Computed surface energy and mean nearest-neighbour distance for films that contain indium

We calculated the surface energy and mean nearest-neighbour distance of 10 films that contain indium with PBE, using the unnamed plane-wave code, and list them in the following table.

```
crystal            crystal structure    film  surface energy (J/m²)  mean nearest-neighbour distance (Å)
In2BSb2P(11-20)                 P3m1   6.3 Å                  0.244                                2.356
Ga2InSbAs2(11-20)               P3m1   8.6 Å                  0.420                                2.538
InAs(110)                zinc blende  19.7 Å                  0.450                                2.667
InCuO2(11-20)                   P3m1   7.0 Å                  0.518                                1.987
LaInCu2O4(010)                  C2/m   7.3 Å                  0.543                                1.921
Sr4In2PN(010)                   Amm2   7.9 Å                  0.548                                2.714
AlInCu2O4(11-20)               P-3m1   7.8 Å                  0.672                                1.890
InMo3Te3(0001)                P6_3/m  11.5 Å                  0.745                                2.810
In3Ni2(0001)                   P-3m1   5.4 Å                  0.919                                2.699
Al2In2CoAu(11-20)               R-3m   8.4 Å                  0.974                                2.505
```

Values of mean nearest-neighbour distance range from 1.890 Å for AlInCu2O4(11-20) to 2.810 Å for InMo3Te3(0001). The values of mean nearest-neighbour distance scatter without a clear dependence on surface energy. The surface energy of LaInCu2O4(010) (0.543 J/m²) is close to that of Sr4In2PN(010) (0.548 J/m²), yet their mean nearest-neighbour distance values differ clearly (1.921 Å and 2.714 Å).